The table below lists the defect formation energy and density of states near the Fermi level of 9 hydrogen interstitials. I calculated all values with rev-vdW-DF2 in Quantum ESPRESSO.

\begin{tabular}{lrrrr}
\hline
crystal & crystal structure & defect & defect formation energy (eV) & DOS within 0.4 eV of the Fermi level (states/eV per atom) \\
\hline
Ni2SbTe2 & P6\_3/mmc & H interstitial, cell of 31 atoms & 0.79 & 0.525 \\
TiTe2 & CdI2 type & H interstitial, cell of 28 atoms & 0.66 & 0.504 \\
NbWTe4 & P-6m2 & H interstitial, cell of 25 atoms & -0.91 & 0.337 \\
TiWMo2S8 & P-6m2 & H interstitial, cell of 37 atoms & 1.40 & 0.292 \\
TaMoSe4 & P-6m2 & H interstitial, cell of 25 atoms & -0.73 & 0.270 \\
TaMoS4 & P-6m2 & H interstitial, cell of 25 atoms & -0.44 & 0.247 \\
Ta2PdS6 & C2/m & H interstitial, cell of 28 atoms & 0.19 & 0.170 \\
GaCCl & P-3m1 & H interstitial, cell of 25 atoms & 0.49 & 0.127 \\
GaBSbN & R3m & H interstitial, cell of 29 atoms & 0.62 & 0.123 \\
\hline
\end{tabular}

Here the defect formation energy and the density of states near the Fermi level appear to go their own ways. Of all the crystals in the table, the H interstitial in Ni2SbTe2 has the highest density of states near the Fermi level, 0.525 states/eV per atom. The lowest density of states near the Fermi level, 0.123 states/eV per atom, belongs to the H interstitial in GaBSbN. Averaging the density of states near the Fermi level gives 0.455 states/eV per atom for the 3 crystals that contain tellurium and 0.205 states/eV per atom for all the others. The defects are neutral, and their energies are for atoms exchanged with the pure elements.